Calculated maximum zone-centre phonon frequency without LO shift, mean nearest-neighbour distance and minimum optical phonon frequency of crystals of four elements

The maximum zone-centre phonon frequency without LO shift, mean nearest-neighbour distance and minimum optical phonon frequency below were calculated for 6 crystals of four elements with SevenNet-0, using SevenNet 0.13.0.

```
crystal     structure  max. phonon at Γ, no LO shift (cm⁻¹)  mean nearest-neighbour distance (Å)  min. optical phonon at Γ (cm⁻¹)
Mg2SiSnSb4        I-4                                280.34                                2.706                            43.06
MnCo9PtRu        P3m1                                253.21                                2.486                            72.11
Sr2YTaO6         Amm2                                800.87                                2.098                            17.82
BaHfTi2O6      P4/mmm                                799.33                                2.093                          −183.82
AlGaSbAs           Pm                                309.87                                2.528                            49.02
CdCu2GeO4        I4mm                                518.22                                2.031                          −188.15
```

A higher minimum optical phonon frequency tends to go with a larger mean nearest-neighbour distance. Against this tendency, the minimum optical phonon frequency of MnCo9PtRu exceeds that of Mg2SiSnSb4 (72.11 cm⁻¹ against 43.06 cm⁻¹), while its mean nearest-neighbour distance is smaller: 2.486 Å against 2.706 Å. The largest mean nearest-neighbour distance belongs to Mg2SiSnSb4 (2.706 Å), the smallest to CdCu2GeO4 (2.031 Å).

In this table, a frequency below zero marks an imaginary mode and thus a structure that is not stable in this form.